Consider the 19 crystals of space group P4mm that contain silicon in the table below, whose volume per atom and elastic constant C11 have been obtained from PET-OMat-S calculations run in UPET. The mean atomic mass is fixed by the formula, so it is not among the calculated results.

| crystal | mean atomic mass (u) | volume per atom (Å³) | C11 (GPa) |
|---|---|---|---|
| Ba2Pd4Si3P | 82 | 20.205 | 135.50 |
| BaIn2Si2 | 85 | 32.613 | 49.84 |
| Na2Al2SiPb | 56 | 23.968 | 48.82 |
| CoNi2IrSi8 | 49 | 13.718 | 218.98 |
| Na2Al2SiGe | 33 | 21.342 | 76.62 |
| CoNi2RuSi8 | 42 | 13.645 | 203.29 |
| CaAl2Si2 | 30 | 23.948 | 81.05 |
| CaIn2Si2 | 65 | 28.468 | 69.92 |
| Ni2Pt2SiGe | 101 | 13.408 | 237.38 |
| Sc2V2SiGe | 49 | 16.917 | 122.21 |
| NiPdSiGe | 66 | 13.899 | 153.18 |
| FeCoNi2Si8 | 38 | 13.019 | 218.86 |
| NiIrSi2 | 77 | 12.917 | 175.18 |
| CdCoIrSi | 98 | 14.045 | 324.65 |
| Ti2V2SiGe | 50 | 14.887 | 169.67 |
| W2Mo2Si7Ge | 69 | 13.835 | 359.48 |
| Pd3PtSi4 | 78 | 14.585 | 164.11 |
| PdPtSiGe | 101 | 15.567 | 155.57 |
| CaGa2Si2 | 47 | 24.231 | 51.58 |

The elastic constant C11 ranges from 48.82 GPa for Na2Al2SiPb up to 359.48 GPa for W2Mo2Si7Ge. There is a general tendency for the elastic constant C11 to be lower in crystals whose volume per atom is larger, even if not every pair follows it. One exception is CdCoIrSi compared with NiIrSi2. Its volume per atom of 14.045 Å³ exceeds the 12.917 Å³ of NiIrSi2, while its elastic constant C11 of 324.65 GPa is higher than the 175.18 GPa of NiIrSi2. No steady trend in the elastic constant C11 appears in the series CaAl2Si2 81.05 GPa, CaGa2Si2 51.58 GPa, CaIn2Si2 69.92 GPa, even though only one element descends its group of the periodic table.